### Minimum direct gap and effective electron mass of crystals that contain antimony

The table lists the minimum direct gap and effective electron mass of 14 crystals that contain antimony. All values were calculated with r2SCAN in VASP. The geometries come from an earlier relaxation with PBEsol, a separate method. These results say nothing about whether each crystal can be made. Some are known only from calculations.

```
crystal             minimum direct gap (eV)  electron mass (mₑ)
NaSbF6 (Fm-3m)                         5.83                0.94
ScAl2SbO6 (R3)                         3.17                0.80
NaSbO3 (P4/mbm)                        2.04                0.35
AgSbSO (P3m1)                          1.74                0.93
Ca4SbPO (I4mm)                         1.64                0.27
Al4GaSb5 (Cm)                          1.60                0.22
KNa4AgSb2 (R-3m)                       1.40                0.52
Al2GaSb2As (Cm)                        1.35                0.20
Al2GaSb2P (Cm)                         1.17                0.25
Al2GaSb3 (I-4m2)                       1.06                0.12
Ga3SbAsP (Imm2)                        0.69                0.07
AlIn2Sb2P (I-4m2)                      0.66                0.07
AlInSbP (P-4m2)                        0.55                0.11
AlGa4In2Sb7 (Imm2)                     0.44                0.03
```

No crystal in the table has a minimum direct gap above that of NaSbF6, which is 5.83 eV. None has a minimum direct gap below that of AlGa4In2Sb7, which is 0.44 eV. Where the effective electron mass is larger, the minimum direct gap is usually larger too.

KNa4AgSb2 and Ca4SbPO form an exception. KNa4AgSb2 has the larger effective electron mass of the two, with 0.52 mₑ against 0.27 mₑ. Its minimum direct gap, however, is smaller, with 1.40 eV against 1.64 eV. Consider the 3 crystals that contain sodium. Their minimum direct gap has a mean of 3.09 eV. The other crystals have a mean minimum direct gap of 1.28 eV.